# Distance to the site's neighbours and maximum gap near the Fermi level computed for point defects in crystals that contain oxygen

Here are 16 point defects in crystals that contain oxygen. For each I give the distance to the site's neighbours and maximum gap near the Fermi level as I calculated them at the HSE06 level with the unnamed code.

| crystal | crystal structure | defect | mean distance to neighbours (Å) | max. gap near the Fermi level (eV) |
|---|---|---|---|---|
| Sc2O3 | C2/m | Sn-doped, cell of 30 atoms | 2.148 | 4.588 |
| CaSc2O4 | Cmcm | In-doped, cell of 42 atoms | 2.278 | 4.290 |
| Sr2TaAlO6 | Fm-3m | 8.33% S | 2.406 | 4.103 |
| Ge2N2O | Cmc2_1 | 4.17% P | 2.234 | 4.070 |
| Si2N2O | Cmc2_1 | 8.33% Sb | 2.426 | 2.898 |
| Sr2GeO4 | Ama2 | Y-doped, cell of 28 atoms | 2.210 | 2.752 |
| Sc2Ge2O7 | C2/m | Bi-doped, cell of 33 atoms | 2.064 | 2.513 |
| AlCuO2 | P6_3/mmc | As-doped, cell of 32 atoms | 2.075 | 2.443 |
| AlAgO2 | R-3m | Sn-doped, cell of 28 atoms | 2.053 | 2.123 |
| Ba2In2O5 | Ima2 | Se-doped, cell of 36 atoms | 2.518 | 1.977 |
| HfO2 | P4_2/nmc | 25% Fe | 1.797 | 1.824 |
| Ba3ZnN2O | P4/mmm | As-doped, cell of 28 atoms | 2.194 | 1.653 |
| SrTiO3 | I4/mcm | Bi-doped, cell of 40 atoms | 2.131 | 1.606 |
| Sr2Ca2BiSbO | I4mm | As-doped, cell of 35 atoms | 3.293 | 1.410 |
| SrZrO3 | Pnma | 8.33% P | 2.565 | 1.315 |
| Bi2SeO2 | I4/mmm | Si-doped, cell of 25 atoms | 3.548 | 0.438 |

There is no pattern I can make out linking distance to the site's neighbours to maximum gap near the Fermi level for these crystals.